### Computed volume per atom and band gap in crystals that contain oxygen

All volume per atom and band gap values in the following table come from PBEsol calculations in the unnamed plane-wave code. The table covers 15 crystals that contain oxygen.

```
crystal	structure	volume per atom (Å³)	band gap (eV)
Zn8SO7	P3m1	12.5	0.648
NaLi2Rh3O6	C2/m	9.8	1.278
La2TiInO6	P4/mmm	13.0	0.000
ZrSiO4	Pmc2_1	17.1	4.479
RuPbBi2O6	Pmm2	16.2	0.000
InAuO2	P6_3/mmc	14.6	0.000
MgO	CsCl type	9.1	2.468
TiNbO4	Cm	12.5	0.000
FeCO3	R-3c	9.4	0.000
K2TiWO6	Amm2	12.3	0.204
TiRu3O8	P2/m	10.3	0.000
K2Al2Sb2O7	P-3m1	17.2	3.413
La3Gd3Ga2O10	Fmm2	14.6	0.527
Li2O	Pn-3m	11.8	2.687
SiO2	P4_32_12	14.8	5.571
```

Among these crystals, knowing the volume per atom tells me little about the band gap. No crystal in the table has a volume per atom above that of K2Al2Sb2O7 (17.2 Å³) or below that of MgO (9.1 Å³). With volume per atom values of 14.6 Å³ and 14.8 Å³, InAuO2 and SiO2 are hard to tell apart by volume per atom. Their band gap separates them clearly, 0.000 eV against 5.571 eV.